### Calculated elastic constant C12, elastic constant C13 and shear modulus of crystals of four elements

The following table gives the calculated elastic constant C12, elastic constant C13 and shear modulus of 8 crystals of four elements. The calculations were carried out with MACE-MPA-0 in MACE 0.3.16.

| crystal | C12 (GPa) | C13 (GPa) | shear modulus (GPa) |
|---|---|---|---|
| TiTaPb2O6 (P4/mmm) | 113 | 105 | 70.28 |
| Li2TiWO6 (R3) | 54 | 58 | 61.47 |
| LaTi2AuO6 (P4/mmm) | 114 | 152 | 57.85 |
| Mn2Pt3Ir3B2 (P4mm) | 124 | 131 | 49.83 |
| SrNbAsO6 (P312) | 103 | 45 | 40.10 |
| Zr2MnCoSe2 (R3m) | 141 | 140 | 31.84 |
| RbMgScN2 (P-4m2) | 70 | 9 | 17.54 |
| Sr2SnBiP2 (P4mm) | 37 | 19 | 10.19 |

In general, a higher elastic constant C13 is accompanied by a higher elastic constant C12, although the relation is not strict. The tendency does not hold for Li2TiWO6 and SrNbAsO6. Here Li2TiWO6 has the higher elastic constant C13 (58 GPa, against 45 GPa for SrNbAsO6), but its elastic constant C12, 54 GPa, is lower than the 103 GPa found for SrNbAsO6. Among the crystals listed, Zr2MnCoSe2 has the highest elastic constant C12, at 141 GPa, whereas the lowest elastic constant C12, 37 GPa, belongs to Sr2SnBiP2.